# Table of mean nearest-neighbour distance and density for crystals that contain niobium

Below are calculated mean nearest-neighbour distance and density for 13 crystals that contain niobium. Method: MS0, program: VASP 6.6.1. The mean atomic mass is simply taken from each formula and isn't part of the calculated results.

```
crystal     structure  mean atomic mass (u)  mean nearest-neighbour distance (Å)  density (g/cm³)
NbRh3      Cu3Au type                 100.4                                2.725           11.648
NbRu3        P6_3/mmc                  99.0                                2.697           11.419
Nb6As5P         P-62m                  80.3                                2.583            7.836
Nb3V3CoRh          R3                  74.2                                2.494            8.389
NbWSiC           Pmm2                  79.2                                2.304            9.756
TaNbC2          P-6m2                  74.5                                2.227           11.184
LiNbO2       P6_3/mmc                  33.0                                2.111            5.790
RbNbO3           P4mm                  45.3                                2.086            4.542
TaNbN2            P-6                  75.5                                2.083           11.058
K2TaNbO6          R3m                  44.8                                2.069            5.711
KNbO3             R3m                  36.0                                2.049            4.529
NaNbO3           P4mm                  32.8                                2.008            4.343
LiNbO3           P4mm                  29.6                                1.910            3.894
```

The density runs from 3.894 g/cm³ for LiNbO3 up to 11.648 g/cm³ for NbRh3. On the whole, density goes up with mean atomic mass: where the mean atomic mass is higher, the density tends to be higher too. This does not hold for Nb6As5P and TaNbC2, though: the mean atomic mass of Nb6As5P is higher (80.3 u compared with 74.5 u), yet its density is lower than that of TaNbC2 (7.836 g/cm³ compared with 11.184 g/cm³). Density is mean atomic mass over volume per atom. For Nb6As5P the atoms are heavier than for TaNbC2, but the volume per atom is larger too, 17.01 Å³ against 11.06 Å³, and by enough to make Nb6As5P the less dense of the two.